# A table of surface energy, work function and mean nearest-neighbour distance for films with (100) faces

The table below lists the surface energy, work function and mean nearest-neighbour distance of 8 films with (100) faces, all calculated with LDA in GPAW 26.7.0.

\begin{tabular}{lrrrrr}
\hline
crystal & crystal structure & film & surface energy (J/m²) & work function (eV) & mean nearest-neighbour distance (Å) \\
\hline
Nb2AsP(100) & Imm2 & 6.7 Å & 2.781 & 4.82 & 2.45 \\
MoSiGe(100) & Pmn2\_1 & 8.4 Å & 2.358 & 4.88 & 2.49 \\
Ga3Ru(100) & P4\_2/mnm & 12.8 Å & 2.244 & 4.50 & 2.42 \\
Ta2NbAl9(100) & C2/m & 6.8 Å & 1.940 & 4.62 & 2.64 \\
TaMnGe4(100) & C2/m & 12.2 Å & 1.278 & 4.84 & 2.55 \\
Al5In2(100) & C2/m & 8.9 Å & 0.941 & 4.28 & 2.80 \\
Rb2PdTe2(100) & Immm & 6.0 Å & 0.634 & 3.29 & 2.91 \\
TiBrCl(100) & P4/nmm & 4.4 Å & 0.352 & 3.60 & 2.50 \\
\hline
\end{tabular}

When we compare the surface energy with the work function, we see that a higher surface energy usually comes with a larger work function. One case that goes against this is Ga3Ru(100) compared with TaMnGe4(100). With a surface energy of 2.244 J/m² against 1.278 J/m², Ga3Ru(100) has the higher surface energy, but its work function of 4.50 eV is smaller than the 4.84 eV of TaMnGe4(100). Nb2AsP(100) comes out with the highest surface energy in the table, 2.781 J/m², while TiBrCl(100) has the lowest, 0.352 J/m².